## Calculated values of minimum optical phonon frequency, volume per atom and maximum zone-centre phonon frequency without LO shift for crystals that contain niobium

This table collects our PET-OMat-S results for the minimum optical phonon frequency, volume per atom and maximum zone-centre phonon frequency without LO shift of 13 crystals that contain niobium. We run all calculations in UPET.

```
crystal,min. optical phonon at Γ (cm⁻¹),volume per atom (Å³),"max. phonon at Γ, no LO shift (cm⁻¹)"
NbH2 (fluorite),1084,8.002,1284.04
TiNbAlMo (F-43m),161,16.544,318.68
TaNbMo2 (Imm2),156,16.921,244.44
NbReSi4 (C2/m),155,13.910,418.01
NbMoCN (P3m1),144,10.904,584.45
NbMoN (P3m1),134,13.264,486.88
ZrTiNbN3 (P3m1),130,10.911,529.18
Nb4Se3S (P-6m2),93,17.591,326.54
TaNb4P5 (Amm2),69,16.157,378.80
Nb6W (Fmmm),30,17.951,196.06
Nb2Ru3 (R-3m),17,15.612,212.46
NbGaGeC (P3m1),-59,16.509,811.84
Ti2Nb3MoN6 (Cm),-85,10.435,610.17
```

The volume per atom ranges from 8.002 Å³ for NbH2 to 17.951 Å³ for Nb6W. In most cases, a larger volume per atom goes with a lower maximum zone-centre phonon frequency without LO shift. NbGaGeC and NbMoN go against this tendency: NbGaGeC has the larger volume per atom (16.509 Å³ against 13.264 Å³), yet its maximum zone-centre phonon frequency without LO shift is higher, 811.84 cm⁻¹ against 486.88 cm⁻¹. Where the phonon table shows a negative frequency, we read it as an imaginary one. It indicates that the structure, in this form, is not stable.